**Calculated elastic constant C11 and volume per atom for crystals of four elements**

The elastic constant C11 and volume per atom of 12 crystals of four elements were computed in MACE at the MACE-MPA-0 level and are listed here.

\begin{tabular}{lrrr}
\hline
crystal & structure & C11 (GPa) & volume per atom (Å³) \\
\hline
Ba2LiReO6 & Fm-3m & 107 & 13.976 \\
Zr2Nb4C3N3 & P3m1 & 513 & 11.511 \\
Al4SbAsN2 & P3m1 & 68 & 16.761 \\
ZrHf3CN3 & I4mm & 577 & 11.917 \\
AlGa2AsN2 & P3m1 & 149 & 14.452 \\
Sn8Sb4BrCl3 & R-3m & 48 & 31.006 \\
NbWSiC & R3m & 261 & 13.400 \\
TiNbAl3Co3 & R-3m & 249 & 13.612 \\
RbKCd2O3 & R-3m & 50 & 30.346 \\
InCuIr4O8 & F-43m & 154 & 12.381 \\
TiZnCo6C2 & P4/mmm & 400 & 10.405 \\
TiAlBi2O6 & P4/mmm & 276 & 11.761 \\
\hline
\end{tabular}

At 31.006 Å³, the volume per atom of Sn8Sb4BrCl3 is the largest in the set, and at 10.405 Å³, that of TiZnCo6C2 is the smallest. In most pairs, the crystal with the higher elastic constant C11 has the smaller volume per atom. Compare ZrHf3CN3 with TiZnCo6C2: the elastic constant C11 is 577 GPa against 400 GPa, while the volume per atom is 11.917 Å³ against 10.405 Å³, so ZrHf3CN3 has the larger volume per atom despite the higher elastic constant C11. Split by whether they contain carbon, the crystals differ in mean volume per atom: 11.808 Å³ for those 4, 18.037 Å³ for the others.